The following table gives 10 crystals of three elements together with their band gaps, as obtained from G0W0@PBE calculations run in VASP 6.6.1. Before these calculations, the structures had been relaxed with another method, PBE. The mean atomic mass in the table is not a calculated result. It follows directly from the chemical formula.

| crystal | structure | mean atomic mass (u) | band gap (eV) |
|---|---|---|---|
| KGaF4 | I-4m2 | 31 | 9.43 |
| ZrHf3O8 | I-42m | 63 | 6.03 |
| ScTaO4 | P2/c | 48 | 5.71 |
| AlBN2 | R3m | 16 | 4.62 |
| RbTaO3 | Amm2 | 63 | 3.65 |
| Al2SeS | Pmn2_1 | 41 | 2.66 |
| Sc2GaN3 | I4/mmm | 34 | 1.49 |
| Ga4As3P | Cm | 67 | 1.23 |
| LiZnAs | half-Heusler | 49 | 1.17 |
| Li7Ag2N3 | R-3m | 26 | 0.90 |

In this table the band gap and the mean atomic mass show no clear relation to each other. The band gap ranges from 0.90 eV for Li7Ag2N3 up to 9.43 eV for KGaF4.